## Calculated ionisation energy, electron affinity and minimum direct gap of films that contain tin

The table lists 11 films that contain tin. For each, it gives the ionisation energy, electron affinity and minimum direct gap. The values were calculated with PBEsol in VASP. The geometries came from an earlier relaxation with PBE.

| crystal | crystal structure | film | ionisation energy (eV) | electron affinity (eV) | minimum direct gap (eV) |
|---|---|---|---|---|---|
| Rb2SnO2(100) | P2_12_12_1 | 11.8 Å | 3.028 | 1.1 | 1.97 |
| Si2GeSn(11-20) | R3m | 4.1 Å, H-capped | 5.030 | 3.1 | 1.91 |
| Sn4PbTe5(110) | I4/mmm | 6.4 Å | 4.138 | 3.5 | 0.65 |
| SiGeSn(010) | Cm | 8.4 Å, H-capped | 4.635 | 3.5 | 1.20 |
| Si2Ge3Sn(100) | I-4m2 | 8.2 Å, H-capped | 4.387 | 3.6 | 0.81 |
| GeSnTeS(010) | Cm | 4.2 Å | 4.899 | 3.9 | 1.30 |
| Si2Sn(010) | Imm2 | 12.4 Å, H-capped | 4.447 | 3.9 | 0.54 |
| Sn2SeS(100) | Pmn2_1 | 8.2 Å | 5.105 | 4.2 | 1.00 |
| Si3Ge3SnC(010) | Cm | 3.8 Å | 4.946 | 4.2 | 0.84 |
| Sn3Te2(010) | P2_1/m | 4.0 Å | 4.682 | 4.4 | 0.27 |
| ZnSnAsP(11-20) | R3m | 8.3 Å | 4.932 | 4.6 | 0.40 |

The electron affinity was largest for ZnSnAsP(11-20) (4.6 eV) and smallest for Rb2SnO2(100) (1.1 eV). A larger minimum direct gap generally went with a smaller electron affinity. This was a tendency, not a strict rule. An exception appeared with GeSnTeS(010). Its minimum direct gap of 1.30 eV exceeded the 0.65 eV of Sn4PbTe5(110). Its electron affinity of 3.9 eV was nonetheless larger than that of Sn4PbTe5(110), which was 3.5 eV.